The table holds calculated densities of states near the Fermi level. It covers 15 crystals that contain palladium. The calculations used LDA in FLEUR MaX-R8.1. The crystal structures were relaxed beforehand with a different method, PBEsol. The mass column needs no calculation. The formula fixes it.

```
crystal	structure	DOS within 0.2 eV of the Fermi level (states/eV per atom)	mean atomic mass (u)
TiPdSi2	Pmc2_1	0.435	52.61
CaPd2	cubic Laves	0.575	84.31
CuPd3	Cmmm	1.097	95.70
TiPdSi2	P2_1/m	0.337	52.61
Fe2NiPd	Pmm2	0.913	69.20
InPd3	Cu3Au type	0.800	108.52
CoPdGe	P6_3/mmc	0.812	79.33
Hg7Pd	Pmm2	0.326	188.82
Fe2PdRu	Pmmm	1.206	79.80
TiFePd6	P4/mmm	0.660	92.78
FePd3	Cu3Au type	1.011	93.78
PdPt3Si4	Pm	0.233	100.50
LiDyPd4	F-43m	3.098	99.19
FeCoNiPd	Pmmm	0.779	69.97
Co3PdSi4	R3	0.421	49.44
```

In this table the density of states near the Fermi level and the mean atomic mass show no clear relation. For the 4 crystals that contain silicon, the density of states near the Fermi level averages 0.356 states/eV per atom. The remaining crystals average 1.025 states/eV per atom.